## A survey of maximum atomic spin moment and gap between filled and empty levels in point defects in crystals that contain oxygen

The table below lists the maximum atomic spin moment and gap between filled and empty levels of 10 point defects in crystals that contain oxygen, all calculated with HSE03 in VASP. Before these calculations, all structures were relaxed with PBEsol.

```
crystal,crystal structure,defect,max. spin moment of an atom (μB),gap between filled and empty levels (eV)
HfO2,P4_2/nmc,12.5% Sc,0.1,0.00
NbFePb2O6,Pmm2,16.7% N,3.8,0.00
Mg2ZnO3,P-3m1,"N-doped, +3% biaxial strain in the (0001) plane, cell of 24 atoms",0.5,0.00
W3MoO12,P4mm,4.17% N,0.4,0.32
ZrHf2SnO8,Pmmm,"Hf vacancy (site 2 of 2), cell of 23 atoms",0.7,0.55
YNbO4,P2/c,"Y vacancy, cell of 23 atoms",0.5,0.99
ZrO2,P4_2/nmc,"Nb-doped, cell of 24 atoms",0.8,1.19
ZrHfO4,I4_1md,"Hf vacancy, cell of 23 atoms",0.6,1.21
TiGeO3,–,"Li-doped, sheet, cell of 30 atoms",0.3,1.42
MnCuO2,P-1,"Ag-doped, cell of 32 atoms",3.7,1.78
```

In this table, the gap between filled and empty levels and the maximum atomic spin moment show no clear relation to each other. In this set, no crystal exceeds NbFePb2O6 with 16.7% N in maximum atomic spin moment (3.8 μB), and none falls below HfO2 with 12.5% Sc (0.1 μB).